## Crystals of space group Im-3m: Poisson's ratio, longitudinal speed of sound and Young's modulus

The table below lists the Poisson's ratio, longitudinal speed of sound and Young's modulus of 10 crystals of space group Im-3m, which we calculate with MACE-MPA-0 in MACE.

```
crystal	Poisson's ratio	longitudinal speed of sound (km/s)	Young's modulus (GPa)
Al12Ag3Au	0.449	4.2	25.1
Ca3Au8	0.389	2.2	27.8
Li4MgHg3	0.260	2.6	40.3
Ca3Cu8	0.286	4.3	79.4
Ca12SiSn3O4	0.208	5.9	105.2
V7Cu	0.362	5.9	137.1
Ti4Al6Co7	0.341	6.4	149.9
Mn3Fe5	0.196	5.1	196.8
Ba3SrHf4O12	0.258	6.0	233.8
Ta4Co7Ge6	0.283	5.4	259.7
```

Where the Young's modulus is higher, the longitudinal speed of sound is mostly higher too. Ta4Co7Ge6 and Ti4Al6Co7 go against this tendency: Ta4Co7Ge6 has the higher Young's modulus (259.7 GPa against 149.9 GPa), yet its longitudinal speed of sound is lower (5.4 km/s against 6.4 km/s). The Young's modulus is highest for Ta4Co7Ge6, at 259.7 GPa, and lowest for Al12Ag3Au, at 25.1 GPa. Splitting the table, we find a mean Young's modulus of 70.8 GPa for the 3 crystals that contain calcium and of 149.0 GPa for the rest.